Shear modulus and elastic constant C44 of crystals that contain bismuth

This table gives calculated values of the shear modulus and elastic constant C44 for 17 crystals that contain bismuth. All calculations were carried out with SevenNet-0 in SevenNet.

| crystal | structure | shear modulus (GPa) | C44 (GPa) |
|---|---|---|---|
| LaAl2BiO6 | P-3m1 | 27 | 100.6 |
| LaFe2BiO6 | R3 | 53 | 51.0 |
| YBiO3 | P-3m1 | 32 | 44.8 |
| TaSn2BiO6 | R-3 | 25 | 43.8 |
| ScTiAlBiO6 | R3 | 48 | 40.6 |
| Li2Pt4BiAsO8 | P4mm | 23 | 30.9 |
| GdPtBi | P4_2/mmc | 21 | 17.0 |
| LiBiTe2 | R-3m | 16 | 16.8 |
| Al4Bi2SbP | P3m1 | 16 | 16.3 |
| GaIn4Bi3As2 | I-4m2 | 11 | 16.0 |
| Li3Bi | Fm-3m | 8 | 15.2 |
| NaTi4BiO8 | R3m | 26 | 12.2 |
| NaBiTeSe | R3m | 13 | 12.1 |
| SrCaCr2Bi4 | P4mm | 12 | 9.6 |
| LiMgBi | half-Heusler | 6 | 8.8 |
| GaBiO4 | P3_121 | 5 | 6.3 |
| ScBi | rock salt | 16 | 6.0 |

LaFe2BiO6 has the highest shear modulus in the table, at 53 GPa, whereas the lowest shear modulus belongs to GaBiO4, at 5 GPa. There is a general tendency for the shear modulus to rise with the elastic constant C44: a higher elastic constant C44 mostly goes with a higher shear modulus. Li3Bi and ScBi go against this tendency. The elastic constant C44 is higher for Li3Bi (15.2 GPa) than for ScBi (6.0 GPa), whereas the shear modulus of Li3Bi, 8 GPa, is lower than that of ScBi, 16 GPa. Another pair that breaks the pattern is LiBiTe2 and NaTi4BiO8. Although LiBiTe2 has the higher elastic constant C44, at 16.8 GPa compared with 12.2 GPa, its shear modulus of 16 GPa is lower than that of NaTi4BiO8, which is 26 GPa. Averaged over the 8 crystals that contain oxygen, the shear modulus is 30 GPa. The remaining crystals average 13 GPa.